**Formation energy and mean nearest-neighbour distance computed for crystals of three elements**

We calculated the formation energy and mean nearest-neighbour distance of 11 crystals of three elements with PBE, using the unnamed plane-wave code. The results are listed below. The mean atomic mass is not a calculated result. It follows directly from the formula.

| crystal | structure | formation energy (eV/atom) | mean nearest-neighbour distance (Å) | mean atomic mass (u) |
|---|---|---|---|---|
| SiGe5Sn2 | R3m | 0.07 | 2.538 | 79 |
| TaNb3Sb4 | Cm | -0.11 | 2.804 | 118 |
| ZnHg2Te3 | Imm2 | -0.26 | 2.747 | 142 |
| Co2RuSi6 | Immm | -0.39 | 2.340 | 43 |
| TaTeS | F-43m | -0.66 | 2.596 | 114 |
| ZnGeO2 | P4/nmm | -1.03 | 2.071 | 43 |
| Sc2InN3 | C2/m | -1.11 | 2.255 | 41 |
| BeSO4 | F-43m | -1.75 | 1.496 | 18 |
| Mg3Sn2O5 | Immm | -1.98 | 2.100 | 39 |
| Si3GeO8 | P3 | -2.47 | 1.632 | 24 |
| LaGd3O6 | Pm | -3.40 | 2.320 | 71 |

The formation energy ranges from -3.40 eV/atom for LaGd3O6 to 0.07 eV/atom for SiGe5Sn2. There is a tendency for the mean nearest-neighbour distance to be larger when the formation energy is higher. ZnGeO2 and LaGd3O6 go against this tendency. ZnGeO2 has the higher formation energy (-1.03 eV/atom against -3.40 eV/atom), yet its mean nearest-neighbour distance is smaller: 2.071 Å against 2.320 Å. SiGe5Sn2 is another exception: it has the higher formation energy (0.07 eV/atom against -0.26 eV/atom for ZnHg2Te3), yet its mean nearest-neighbour distance is smaller (2.538 Å against 2.747 Å). The mean formation energy is -2.13 eV/atom among the 5 crystals that contain oxygen and -0.41 eV/atom among the rest.